### Computed values of minimum direct gaps for crystals that contain cadmium

Calculations with LDA in FLEUR yield the minimum direct gaps of 9 crystals that contain cadmium, which the table collects. The structures entering these calculations are those obtained earlier by relaxation with r2SCAN. The mean atomic mass is not a result of the calculations but follows directly from the formula.

| crystal | structure | minimum direct gap (eV) | mean atomic mass (u) |
|---|---|---|---|
| Cd2TeSe | P-4m2 | 0.2 | 107.8 |
| Cd3Te2Se | Imm2 | 0.2 | 111.9 |
| CsCd4P3 | P4/mmm | 0.3 | 84.4 |
| BaCd2P2 | P-3m1 | 0.6 | 84.8 |
| CdSnO3 | R32 | 0.6 | 55.8 |
| Mg2Cd4Se3S3 | P3m1 | 0.8 | 69.3 |
| HfCdN2 | I4_1/amd | 1.5 | 79.7 |
| MgCdO2 | Pmmn | 1.6 | 42.2 |
| MgCdO2 | R-3m | 1.8 | 42.2 |

The minimum direct gap and the mean atomic mass mostly move in opposite directions: crystals with a larger minimum direct gap usually show a lower mean atomic mass. HfCdN2 and CdSnO3 depart from this pattern. The minimum direct gap is larger for HfCdN2 (1.5 eV) than for CdSnO3 (0.6 eV), yet the mean atomic mass of HfCdN2, at 79.7 u, is higher than the 55.8 u found for CdSnO3. Among the crystals, 3 contain magnesium. Their minimum direct gaps average 1.4 eV, those of the others 0.6 eV.